The table lists maximum zone-centre phonon frequency without LO shift, minimum optical phonon frequency and density of states near the Fermi level for 7 crystals of space group R-3m that contain ruthenium. All values were calculated with PBEsol in the unnamed code.

```
crystal     max. phonon at Γ, no LO shift (cm⁻¹)  min. optical phonon at Γ (cm⁻¹)  DOS within 0.2 eV of the Fermi level (states/eV per atom)
PdRuO2                                     642.1                            123.4                                                       0.73
TiTaAl2Ru4                                 324.4                            130.8                                                       0.56
TiNbAl2Ru4                                 323.2                            145.0                                                       0.55
Pt3Ru2                                     270.3                             52.8                                                       1.04
AgRu                                       228.7                            109.3                                                       1.29
RhRu                                       215.9                            127.3                                                       0.99
RuMo                                       161.2                            113.8                                                       1.00
```

Density of states near the Fermi level ranges from 0.55 states/eV per atom for TiNbAl2Ru4 to 1.29 states/eV per atom for AgRu. A higher minimum optical phonon frequency mostly goes with a lower density of states near the Fermi level in this table. An example that breaks the trend is AgRu, whose minimum optical phonon frequency of 109.3 cm⁻¹ is higher than the 52.8 cm⁻¹ of Pt3Ru2, but whose density of states near the Fermi level of 1.29 states/eV per atom is higher than the 1.04 states/eV per atom of Pt3Ru2.